## Volume per atom, net spin moment per atom and formation energy across crystals that contain silver

The volume per atom, net spin moment per atom and formation energy shown below for 14 crystals that contain silver were calculated with PBE+U, with every run done in VASP.

```
crystal       structure  volume per atom (Å³)  net moment per atom (μB)  formation energy (eV/atom)
FeAg2As2O7         Imma                  16.3                     0.000                       -1.33
LiNi2AgF6          Cmcm                  11.6                     0.000                       -2.25
CoNiAgF6         P4_2nm                  12.9                     0.000                       -2.01
LiMnAg2O3      P4_2/mnm                  13.8                     0.000                       -1.19
Ni2Ag2OF6         Fd-3m                  12.4                     0.000                       -1.75
CrAgMo2O8          C2/c                  11.9                     0.000                       -1.86
CrAg8O6          P6_3cm                  15.5                     0.096                       -0.55
NiAg3F6           Fm-3m                  14.5                     0.100                       -1.53
Ti4Cr2Ag3O13       C2/m                  11.9                     0.227                       -2.47
CoAg2PdF7          Imma                  14.4                     0.250                       -1.69
Li4Mn2Ag2O7          C2                  10.6                     0.533                       -1.64
MnNiAgF6         P4_2nm                  13.3                     0.667                       -2.25
Gd3Ag2As3      P6_3/mmc                  23.2                     2.669                       -0.92
Gd2Ag2Pb         P4/mbm                  25.6                     2.949                       -0.34
```

Crystals with a larger volume per atom tend to have a higher formation energy as well, though not without exceptions. MnNiAgF6 goes against the trend when set beside Li4Mn2Ag2O7. Its volume per atom is larger, 13.3 Å³ against 10.6 Å³, while its formation energy is lower, -2.25 eV/atom against -1.64 eV/atom. The volume per atom ranges from 10.6 Å³ for Li4Mn2Ag2O7 to 25.6 Å³ for Gd2Ag2Pb.